Calculations with PET-OMAD-S, run in UPET, supply the density, shear modulus and volume per atom of the 10 crystals of space group C222 that contain silicon in the table. The calculations play no part in the mean atomic mass, which the formula already gives. Whether all of these crystals can be made is a question that calculations of this kind do not answer, and some of them exist only on paper.

| crystal | density (g/cm³) | mean atomic mass (u) | shear modulus (GPa) | volume per atom (Å³) |
|---|---|---|---|---|
| HfW2Si6 | 9.388 | 79.4 | 124.25 | 14.05 |
| ZrHf2MoSi8 | 6.997 | 64.1 | 101.54 | 15.20 |
| TiTa2NbSi8 | 7.073 | 60.6 | 119.02 | 14.23 |
| Ti2NbVSi8 | 4.718 | 38.7 | 114.66 | 13.62 |
| Ta2MoSi6 | 8.277 | 69.6 | 125.31 | 13.96 |
| ZrHfTi2Si4Ge4 | 6.745 | 64.0 | 86.99 | 15.76 |
| Hf2TiWSi8 | 7.689 | 67.8 | 107.98 | 14.64 |
| Ti2TaSi6 | 5.877 | 49.5 | 106.21 | 13.98 |
| Si10SnC | 3.027 | 34.3 | 54.46 | 18.82 |
| Ti2WMoSi8 | 6.151 | 50.0 | 119.00 | 13.50 |

As a rule, the crystals with the higher shear modulus show the smaller volume per atom. HfW2Si6 and Ti2NbVSi8 run against this trend: HfW2Si6 has the higher shear modulus (124.25 GPa against 114.66 GPa), yet its volume per atom is larger, 14.05 Å³ against 13.62 Å³. A further exception involves TiTa2NbSi8 and Ti2TaSi6. The shear modulus of TiTa2NbSi8 is higher than that of Ti2TaSi6 (119.02 GPa versus 106.21 GPa), but the volume per atom of TiTa2NbSi8, at 14.23 Å³, is larger than the 13.98 Å³ of Ti2TaSi6. At the top of the range in shear modulus stands Ta2MoSi6 with 125.31 GPa. At the bottom stands Si10SnC with 54.46 GPa.